## Comparing band gap and density among crystals that contain oxygen

Here we look at 16 crystals that contain oxygen. Their band gap and density, as listed below, are results of calculations with PBEsol, performed in the unnamed plane-wave code. The mean atomic mass is included for comparison. It is fixed by the formula and is not a computed result.

| crystal | band gap (eV) | mean atomic mass (u) | density (g/cm³) |
|---|---|---|---|
| ZrTiSn2O6 (P4mm) | 1.5 | 47.25 | 5.82 |
| CdO (P4_2/mnm) | 0.0 | 64.20 | 6.34 |
| NaLaTa2O7 (I-4m2) | 2.3 | 57.80 | 6.57 |
| ZrTi5O6 (P-62m) | 0.0 | 35.55 | 5.67 |
| LaMnPO (P4/nmm) | 0.0 | 60.21 | 6.15 |
| GaAgO2 (P3m1) | 0.5 | 52.40 | 7.58 |
| CaMgO2 (Pmn2_1) | 3.0 | 24.10 | 2.96 |
| SnSeO4 (Pnma) | 2.7 | 43.61 | 4.68 |
| LaTiNO2 (Pmma) | 0.7 | 46.56 | 6.41 |
| TiWCO (R3m) | 0.0 | 64.93 | 10.42 |
| TiGeO4 (F-43m) | 4.4 | 30.75 | 2.26 |
| Li2CdSiO4 (Pmn2_1) | 2.9 | 27.30 | 4.14 |
| SiGeO4 (I4_1md) | 3.0 | 27.45 | 5.28 |
| Li2CdGeO4 (Pmn2_1) | 2.5 | 32.86 | 4.69 |
| Ta2O5 (I4/mmm) | 1.6 | 63.13 | 5.58 |
| Y2NiO4 (I4/mmm) | 0.0 | 42.93 | 6.17 |

Broadly speaking, the band gap decreases as the density increases in this set, so that a higher density generally means a smaller band gap. The trend does not hold for NaLaTa2O7 and ZrTi5O6. Although the density of NaLaTa2O7 is higher (6.57 g/cm³ compared with 5.67 g/cm³), its band gap of 2.3 eV is larger than the 0.0 eV of ZrTi5O6. GaAgO2 and CdO likewise do not follow the pattern. Of the two, GaAgO2 has the higher density (7.58 g/cm³, compared with 6.34 g/cm³ for CdO). Its band gap, however, is larger, with 0.5 eV for GaAgO2 and 0.0 eV for CdO. If we separate the 3 crystals that contain germanium from the rest, we find an average band gap of 3.3 eV for this group and 1.2 eV for the remaining crystals.